For 12 crystals that contain cadmium, we calculated the minimum direct gap and effective hole mass with PBEsol, running FLEUR MaX-R8.1. Here is what came out. The crystal structures were relaxed beforehand with PBE. The mean atomic mass needs no calculation, since the formula fixes it.

| crystal | structure | minimum direct gap (eV) | mean atomic mass (u) | hole mass (mₑ) |
|---|---|---|---|---|
| Sr3CdF8 | Pm-3m | 4.727 | 44 | 3.621 |
| SrCdF4 | P4/mmm | 3.940 | 46 | 2.094 |
| Zn3CdF8 | Pm-3m | 3.007 | 38 | 2.331 |
| Zn4CdS5 | I-4m2 | 1.554 | 53 | 0.340 |
| CdPbSe2 | P3m1 | 1.406 | 119 | 0.634 |
| AlInCdO4 | R3m | 1.004 | 45 | 2.708 |
| Zn2CdSe3 | P3m1 | 0.576 | 80 | 0.181 |
| Zn2CdHgS4 | P3m1 | 0.559 | 72 | 0.268 |
| ZnCdTeSe | P3m1 | 0.540 | 96 | 0.161 |
| ZnCdTe2 | R3m | 0.530 | 108 | 0.136 |
| CdSe | wurtzite | 0.416 | 96 | 0.158 |
| MgZn2CdO4 | P3m1 | 0.402 | 41 | 0.480 |

As a rough rule here, the larger the minimum direct gap, the larger the effective hole mass. The trend does not hold for Zn2CdSe3 compared with MgZn2CdO4. With 0.576 eV against 0.402 eV, Zn2CdSe3 has the larger minimum direct gap, but its effective hole mass of 0.181 mₑ is smaller than that of MgZn2CdO4, which is 0.480 mₑ. The minimum direct gap ranges from 0.402 eV for MgZn2CdO4 up to 4.727 eV for Sr3CdF8.